The elastic constant C13, shear modulus and Poisson's ratio given here for 11 crystals that contain carbon are results of SevenNet-0 calculations run in SevenNet.

```
crystal	C13 (GPa)	shear modulus (GPa)	Poisson's ratio
CuSeCN (P6_3mc)	30	8.1	0.3839
RbHgCO3F (P-6m2)	35	14.7	0.3642
Ta3Cr2WC6 (P3)	195	36.2	0.4278
WSiC2 (P-4m2)	213	45.3	0.4103
VSiC2 (P3m1)	160	55.0	0.3735
CrInCN (P4/mmm)	131	65.2	0.3504
Ta6CN2 (P312)	232	79.5	0.3707
HfVWC2 (R3m)	222	82.0	0.3610
TaWCN (P3m1)	176	90.6	0.3653
TaSi7C8 (R3m)	112	104.8	0.2813
HfTa2Nb2C5 (R3m)	229	134.5	0.3006
```

A higher Poisson's ratio mostly goes with a lower shear modulus in this table. VSiC2 and RbHgCO3F are one exception to this tendency: VSiC2 has the higher Poisson's ratio (0.3735 against 0.3642), yet its shear modulus is higher (55.0 GPa against 14.7 GPa).